The rows hold 13 crystals that contain sodium. Their Young's modulus, Poisson's ratio and mean nearest-neighbour distance are calculated values, obtained with PET-OMAD-S in UPET 0.3.1. Unlike the other values, mean atomic mass is taken directly from the formula.

```
crystal             Young's modulus (GPa)  mean atomic mass (u)  Poisson's ratio  mean nearest-neighbour distance (Å)
NaTl2RhF6 (Fm-3m)                   47.99                 64.86           0.3297                               2.2126
K2NaInF6 (Fm-3m)                    54.57                 33.00           0.2758                               2.2820
Rb2NaInF6 (Fm-3m)                   55.71                 42.27           0.2632                               2.2997
Cs2NaInF6 (Fm-3m)                   51.42                 51.76           0.2691                               2.3296
NaBeAgSnSe4 (I-4)                   35.50                 71.81           0.3719                               2.3989
NaGaS2 (I-42d)                      36.82                 39.21           0.3224                               2.4012
KNa3O2 (Pn-3m)                      27.49                 23.34           0.3932                               2.5128
Na2CaYCuS4 (P-42m)                  41.00                 40.75           0.3665                               2.5241
KNa3Ag8S6 (Cm)                      37.55                 64.63           0.3430                               2.5908
Na2LiSb (P6_3mc)                    16.02                 43.67           0.3603                               2.9109
NaLi3I4 (Pm-3m)                     31.68                 68.93           0.2399                               3.0252
Na3Li (Fm-3m)                        6.25                 18.98           0.3847                               3.4696
KNa3 (Fm-3m)                         4.88                 27.02           0.3710                               3.8426
```

The Young's modulus of Rb2NaInF6 is the highest here, at 55.71 GPa. That of KNa3 is the lowest, at 4.88 GPa. Crystals with a larger mean nearest-neighbour distance tend to have a lower Young's modulus.

Exceptions exist. Take Na2CaYCuS4: its mean nearest-neighbour distance, 2.5241 Å, is larger than that of NaBeAgSnSe4, 2.3989 Å. Yet its Young's modulus, 41.00 GPa, is higher than that of NaBeAgSnSe4, 35.50 GPa. Down one group of the periodic table: K2NaInF6 54.57 GPa, Rb2NaInF6 55.71 GPa, Cs2NaInF6 51.42 GPa. The Young's modulus does not change in one direction throughout. The mean Young's modulus is 52.42 GPa for the 4 crystals that contain fluorine, and 26.35 GPa for the rest.